Electron affinity and ionisation energy across a set of films with (001) faces

For 7 films with (001) faces, we calculated the electron affinity and ionisation energy with WC, running GPAW. Here is what came out.

| crystal | crystal structure | film | electron affinity (eV) | ionisation energy (eV) |
|---|---|---|---|---|
| SiN2(001) | Pa-3 | 8.9 Å | 2.563 | 5.9 |
| GaN(001) | rock salt | 12.8 Å | 4.707 | 4.8 |
| SrInP(001) | – | 9 Å, In at the surface | 4.561 | 4.7 |
| Li3AgHN(001) | – | 10 Å, Ag at the surface | 3.684 | 4.8 |
| PbTe(001) | rock salt | 16.1 Å | 3.820 | 4.6 |
| Li4HN(001) | – | 10 Å, Li at the surface | 1.355 | 2.4 |
| PbSe(001) | rock salt | 15.4 Å | 3.879 | 4.4 |

Knowing the ionisation energy of a crystal in this table tells us little about its electron affinity. None of the other crystals reaches the ionisation energy of SiN2(001), which is 5.9 eV, and none goes below that of Li4HN(001), which is 2.4 eV.